### Table of density of states near the Fermi level and outward shift of the neighbours for point defects in crystals that contain molybdenum

Below, the density of states near the Fermi level and outward shift of the neighbours are listed for 11 point defects in crystals that contain molybdenum. These values were obtained from calculations with r2SCAN in VASP 6.6.1.

| crystal | crystal structure | defect | DOS within 0.4 eV of the Fermi level (states/eV per atom) | mean outward shift of neighbours (Å) |
|---|---|---|---|---|
| HfMo2 | cubic Laves | Hf vacancy, cell of 23 atoms | 0.76 | -0.005 |
| TiMoN | P3m1 | Ti-on-Mo antisite, cell of 27 atoms | 0.45 | -0.037 |
| WMoN2 | P6_3/mmc | N vacancy, cell of 31 atoms | 0.36 | -0.039 |
| Mo3Si | Pm-3n | Si vacancy, cell of 31 atoms | 0.46 | -0.028 |
| Ag3Ir3W4Mo2 | Pm | Ag-on-Ir antisite (next to 2 Ag, 2 Ir, 4 Mo and 4 W), cell of 24 atoms | 0.61 | 0.028 |
| W3MoSi8 | Cmmm | W vacancy (site 1 of 2), cell of 23 atoms | 0.19 | -0.043 |
| HfMoN2 | P-6m2 | N vacancy (next to 3 Hf and 3 Mo), cell of 31 atoms | 0.36 | -0.118 |
| MoB2 | P6/mmm | B vacancy, cell of 23 atoms | 0.44 | -0.019 |
| WMo3 | P4/mmm | W-on-Mo antisite (next to 4 Mo and 4 W), cell of 32 atoms | 0.56 | 0.003 |
| ReMoTe2S2 | Imm2 | Te-on-S antisite (next to 2 Mo and 1 Re), cell of 24 atoms | 0.42 | 0.043 |
| Al5Mo | P6_322 | Al vacancy (site 2 of 3), cell of 47 atoms | 0.26 | -0.041 |

A tendency can be seen for the outward shift of the neighbours to be larger where the density of states near the Fermi level is higher. An exception is seen with the Hf vacancy in HfMo2 and the Te-on-S antisite in ReMoTe2S2: the Hf vacancy in HfMo2 has the higher density of states near the Fermi level (0.76 states/eV per atom against 0.42 states/eV per atom), yet its outward shift of the neighbours (-0.005 Å) is smaller than that of the Te-on-S antisite in ReMoTe2S2 (0.043 Å). The outward shift of the neighbours ranges from -0.118 Å for the N vacancy in HfMoN2 to 0.043 Å for the Te-on-S antisite in ReMoTe2S2. For the 3 crystals that contain nitrogen, the mean outward shift of the neighbours is -0.065 Å. For the remaining ones, it is -0.008 Å.